# Crystals of four elements: elastic constant C12, elastic constant C13, formation energy and elastic constant C44

The table below contains 8 crystals of four elements. For each of them it gives the elastic constant C12, elastic constant C13, formation energy and elastic constant C44, which were calculated with PBE+D3(BJ) using the unnamed plane-wave code.

| crystal | structure | C12 (GPa) | C13 (GPa) | formation energy (eV/atom) | C44 (GPa) |
|---|---|---|---|---|---|
| Zr3Hf4TiS16 | P-3m1 | 26.8 | 9 | −1.6418 | 13 |
| NbWSeS3 | P3m1 | 52.2 | 10 | −0.9637 | 14 |
| ZrTiSe2S2 | P-3m1 | 24.1 | 10 | −1.3899 | 16 |
| Ga2In2Te3S | R3m | 22.0 | 13 | −0.2829 | 13 |
| ScSbTe2S | R3m | 27.0 | 18 | −0.7127 | 23 |
| AlSbTeSe2 | R3m | 37.1 | 20 | −0.3729 | 14 |
| BiSbSe2S | R3m | 26.5 | 23 | −0.3427 | 28 |
| Re2TeSe2S | P3m1 | 7.6 | 40 | −0.1005 | 19 |

The highest formation energy in the table belongs to Re2TeSe2S, at −0.1005 eV/atom. The lowest belongs to Zr3Hf4TiS16, at −1.6418 eV/atom. Looking at the elastic constant C13 and the formation energy side by side, the two tend to rise together.

AlSbTeSe2 and Ga2In2Te3S go against this tendency. The elastic constant C13 of AlSbTeSe2 (20 GPa) is higher than that of Ga2In2Te3S (13 GPa), yet its formation energy (−0.3729 eV/atom) is lower than the formation energy of Ga2In2Te3S (−0.2829 eV/atom). Among the crystals, 4 contain tellurium. Their mean formation energy is −0.3673 eV/atom, compared with −1.0845 eV/atom for the others.